# Overview of crystals that contain cobalt with calculated degree of spin polarisation near the Fermi level, Fermi velocity and maximum atomic spin moment

This table gives calculated values, not measured ones: the degree of spin polarisation near the Fermi level, Fermi velocity and maximum atomic spin moment of 6 crystals that contain cobalt, obtained with TPSS in VASP 6.6.1. All calculations use structures relaxed beforehand with PBEsol. The formula alone fixes the mean atomic mass, so this column is not a calculated result.

| crystal | degree of spin polarisation (%) | mean atomic mass (u) | mean Fermi velocity (×10⁵ m/s) | max. spin moment of an atom (μB) |
|---|---|---|---|---|
| FeCo3 (Pmm2) | 66 | 58.16 | 2.344 | 2.4 |
| CoNi2Pd (Pmm2) | 78 | 70.68 | 2.239 | 1.8 |
| CoPd (WC type) | 73 | 82.68 | 3.454 | 1.9 |
| CoAg (WC type) | 56 | 83.40 | 4.741 | 1.8 |
| Co2RhIr (Cm) | 4 | 103.25 | 3.006 | 1.4 |
| CoIr (R-3m) | 9 | 125.58 | 4.164 | 1.4 |

In general, the maximum atomic spin moment falls as the mean atomic mass rises, although not in every case. CoPd departs from this tendency: its mean atomic mass is higher than that of CoNi2Pd (82.68 u against 70.68 u), yet its maximum atomic spin moment is larger (1.9 μB against 1.8 μB).